Calculations with PBE in the unnamed code yield the lattice parameter a, density and maximum zone-centre phonon frequency without LO shift of the 9 crystals of the CsCl type in the table.

```
crystal	a (Å)	density (g/cm³)	max. phonon at Γ, no LO shift (cm⁻¹)
GaNi	2.92	8.582	197
MgNi	3.05	4.865	272
MnPd	3.12	8.796	195
MnPt	3.12	13.624	191
AgMo	3.22	10.127	169
CaHg	3.80	7.284	121
CaTl	3.90	6.834	124
RbAu	4.19	6.357	60
CsAu	4.37	6.556	47
```

The lattice parameter a ranges from 2.92 Å for GaNi to 4.37 Å for CsAu. A higher maximum zone-centre phonon frequency without LO shift mostly goes with a smaller lattice parameter a. A counterexample is MgNi, whose maximum zone-centre phonon frequency without LO shift of 272 cm⁻¹ is higher than the 197 cm⁻¹ of GaNi, while its lattice parameter a, 3.05 Å, is larger than the 2.92 Å found for GaNi.